## Computed band gap and surface energy for a set of films with (010) faces that contain oxygen

For 13 films with (010) faces that contain oxygen, the band gap and surface energy were calculated with r2SCAN in the unnamed code. The values are given below.

```
crystal         crystal structure    film  band gap (eV)  surface energy (J/m²)
Nb2O5(010)                   Pmmn  19.3 Å          1.656                  0.801
Si2N2O(010)                Cmc2_1  11.0 Å          3.703                  2.270
Ba6NO3F2(010)                C2/m  11.7 Å          0.000                  0.412
MgZn2O3(010)                 Imm2   9.8 Å          2.254                  1.172
NbWO4(010)                   Cmmm   3.5 Å          0.000                  1.448
Zn2SiO4(010)                 Pbam   4.7 Å          2.172                  1.210
MgZn3O4(010)                   Cm   8.1 Å          2.175                  1.261
NbAlO4(010)                  Pbcn  16.9 Å          3.101                  1.259
MgSc2GeO6(010)             P2_1/c   5.3 Å          3.927                  1.472
TiRuO4(010)                  Cmmm   9.9 Å          0.000                  0.746
SrSO3(010)                 P2_1/m   7.9 Å          4.513                  0.670
YNbO4(010)                   C2/c  10.9 Å          3.943                  1.296
In2O3(010)                   Pbcn   5.5 Å          1.079                  1.504
```

The band gap does not follow the surface energy in any clear way here. NbWO4(010) (surface energy 1.448 J/m², band gap 0.000 eV) and MgSc2GeO6(010) (surface energy 1.472 J/m², band gap 3.927 eV) match in the one property but not in the other.